# A worked example: transverse speed of sound, longitudinal speed of sound, shear modulus and volume per atom in crystals that contain nickel

Here we look at 6 crystals that contain nickel. For each one, the transverse speed of sound, longitudinal speed of sound, shear modulus and volume per atom were computed with r2SCAN, using the unnamed code, and the results are collected in the table.

<table>
<tr><th>crystal</th><th>structure</th><th>transverse speed of sound (km/s)</th><th>longitudinal speed of sound (km/s)</th><th>shear modulus (GPa)</th><th>volume per atom (Å³)</th></tr>
<tr><td>NiPtW2</td><td>Pmmm</td><td>2.309</td><td>4.8</td><td>96.26</td><td>14.29</td></tr>
<tr><td>NiS</td><td>NiAs type</td><td>1.686</td><td>5.4</td><td>16.28</td><td>13.17</td></tr>
<tr><td>MnGaNiRh</td><td>Pmmm</td><td>2.594</td><td>5.3</td><td>61.38</td><td>13.02</td></tr>
<tr><td>NiSi2</td><td>fluorite</td><td>3.490</td><td>7.1</td><td>59.72</td><td>13.00</td></tr>
<tr><td>Al6Ni3PtRu2</td><td>P4/mmm</td><td>3.501</td><td>6.4</td><td>97.71</td><td>12.76</td></tr>
<tr><td>Co3Ni2Pt</td><td>I4_1/amd</td><td>3.038</td><td>5.6</td><td>107.96</td><td>11.57</td></tr>
</table>

In this table, volume per atom and transverse speed of sound tend to pull against each other, with a larger volume per atom in most cases pairing with a lower transverse speed of sound. Not every pair follows this rule. NiPtW2 has a larger volume per atom than NiS (14.29 Å³ against 13.17 Å³), yet its transverse speed of sound is higher: 2.309 km/s against 1.686 km/s. MnGaNiRh and NiSi2 have nearly the same volume per atom, 13.02 Å³ and 13.00 Å³, but clearly different transverse speed of sound: 2.594 km/s against 3.490 km/s.